# Calculated band gaps for crystals of space group R3m that contain sulfur

The table below lists the band gaps of 10 crystals of space group R3m that contain sulfur, calculated with r2SCAN in VASP. I should mention that the geometries were relaxed with PBE before these calculations were done. The mean atomic mass is given by the formula alone, so it is not a calculated result.

```
crystal      band gap (eV)  mean atomic mass (u)
Zr4SeS7              0.676                 55.69
Hf4SeS7              0.877                 84.78
Zn3Cd2TeS4           0.000                 67.68
NaSbSeS              1.097                 63.95
Zn2SeS               1.889                 60.45
Sn2Pb3SeS4           0.294                106.62
Mg5Se2S3             3.284                 37.56
MgS                  4.035                 28.18
Mg3Zn4Se5S2          2.002                 56.67
ZrAgS2               0.000                 65.80
```

The mean atomic mass and the band gap mostly move in opposite directions here: when the mean atomic mass is higher, the band gap tends to be smaller. Compare Hf4SeS7 and ZrAgS2: the mean atomic mass is higher for Hf4SeS7 (84.78 u, against 65.80 u), but the band gap is larger (0.877 eV, against 0.000 eV). On average, the band gap is 3.107 eV for the 3 crystals that contain magnesium and 0.690 eV for the remaining ones.